Calculations with PBE, performed in SIESTA 5.4.2, provide the density of states near the Fermi level, degree of spin polarisation near the Fermi level and maximum atomic spin moment of the 11 crystals that contain cobalt tabulated below. The crystal structures had been relaxed with PBEsol beforehand.

```
crystal     structure  DOS within 0.2 eV of the Fermi level (states/eV per atom)  degree of spin polarisation (%)  max. spin moment of an atom (μB)
Co5Ru            Amm2                                                       1.12                             14.9                               1.7
Co2Pd4Si3        Amm2                                                       0.58                             22.7                               0.4
CaCo2P2        I4/mmm                                                       0.54                             28.4                               0.5
Co4Ir          I4/mmm                                                       1.32                             31.9                               1.7
FeCoB2          I-4m2                                                       0.52                             46.7                               1.6
Fe2Co2BC           Pm                                                       0.82                             54.3                               1.8
MnCoB2         P2_1/m                                                       0.60                             55.6                               1.5
Fe2Co3Pt         Cmmm                                                       0.82                             65.2                               2.8
FeCo2Ni4Au       Pmm2                                                       1.00                             68.5                               2.7
CoPd               Pm                                                       1.01                             72.6                               1.9
Co2Ni2Pd         R-3m                                                       1.21                             73.5                               1.8
```

Ordering the crystals by maximum atomic spin moment shows that the degree of spin polarisation near the Fermi level mostly follows. Those with a larger maximum atomic spin moment usually have a higher degree of spin polarisation near the Fermi level. The trend does not hold for all pairs. The maximum atomic spin moment of Fe2Co3Pt is larger than that of Co2Ni2Pd (2.8 μB against 1.8 μB), but its degree of spin polarisation near the Fermi level is lower (65.2 % against 73.5 %).

The comparison between Co5Ru and MnCoB2 yields an additional exception, since Co5Ru combines the larger maximum atomic spin moment (1.7 μB versus 1.5 μB) with a degree of spin polarisation near the Fermi level that is lower than that of MnCoB2 (14.9 % versus 55.6 %). Among the entries, Fe2Co3Pt has the largest maximum atomic spin moment, at 2.8 μB, and Co2Pd4Si3 has the smallest maximum atomic spin moment, at 0.4 μB.